For 13 crystals that contain magnesium, volume per atom, formation energy, minimum optical phonon frequency and band gap were calculated with rVV10 using the unnamed code. The results are given below.

| crystal | structure | volume per atom (Å³) | formation energy (eV/atom) | min. optical phonon at Γ (cm⁻¹) | band gap (eV) |
|---|---|---|---|---|---|
| Li2Mg | cubic Laves | 19.5 | -0.006 | 75.1 | 0.000 |
| MgZn2 | cubic Laves | 16.9 | -0.107 | 58.1 | 0.000 |
| MgCu2 | cubic Laves | 14.7 | -0.141 | 93.8 | 0.000 |
| MgSnS2 | P4/nmm | 26.8 | -0.841 | -84.0 | 0.541 |
| MgSnS2 | P4/mmm | 22.2 | -0.961 | 21.8 | 0.000 |
| MgAl2Se4 | R-3m | 24.8 | -0.961 | 40.2 | 0.855 |
| Mg2Al2Se5 | P-3m1 | 24.0 | -1.025 | 36.1 | 0.929 |
| MgSc2Se4 | R-3m | 28.0 | -1.349 | 24.6 | 1.421 |
| MgPb3O4 | P4/mmm | 17.3 | -1.437 | -275.5 | 0.000 |
| MgMnBr2Cl2 | C2/m | 25.1 | -1.525 | 78.3 | 1.394 |
| MgMn2O8 | P-3m1 | 13.8 | -1.655 | -43.7 | 1.488 |
| MgSn3O4 | P4mm | 18.3 | -1.674 | 32.7 | 1.258 |
| MgCl2 | CdI2 type | 22.3 | -2.098 | 154.1 | 5.108 |

The values of band gap and minimum optical phonon frequency in the table are not related in a clear way. Of all entries, MgCl2 has the highest minimum optical phonon frequency, 154.1 cm⁻¹, and MgPb3O4 the lowest, -275.5 cm⁻¹.

A negative value in this table is to be read as an imaginary frequency. Where one occurs, the structure is not stable in the form considered.